## Calculated band gaps of crystals of four elements

Below are 9 crystals of four elements. The band gaps in the table come from evGW@r2SCAN calculations run in VASP. These runs start from structures that had already been relaxed with r2SCAN. The mean atomic mass is not a calculated result. It follows directly from the chemical formula.

```
crystal	structure	mean atomic mass (u)	band gap (eV)
In6SbAsP4	C222	84.12	0.704
GaIn4As2P3	Imm2	77.18	1.049
ZnCdSeS	Pmm2	72.21	2.367
Ba2TaFeO6	Fm-3m	60.74	3.819
CdCu2SiS4	I-42m	49.48	2.003
CdCu2SiS4	I-4	49.48	2.276
Al6SbAsP4	C222	40.21	2.051
TaNbH2O6	R3	37.19	3.990
Li8GeSnO8	Amm2	20.83	6.798
```

The mean atomic mass and the band gap tend to move in opposite directions in this table. Ba2TaFeO6 has a higher mean atomic mass than Al6SbAsP4 (60.74 u vs. 40.21 u), yet the band gap of Ba2TaFeO6 is larger: 3.819 eV vs. 2.051 eV. The 3 crystals that contain oxygen have a mean band gap of 4.869 eV, against 1.742 eV for the rest. These results do not establish that all the crystals can be made, and some of them have only been described on paper.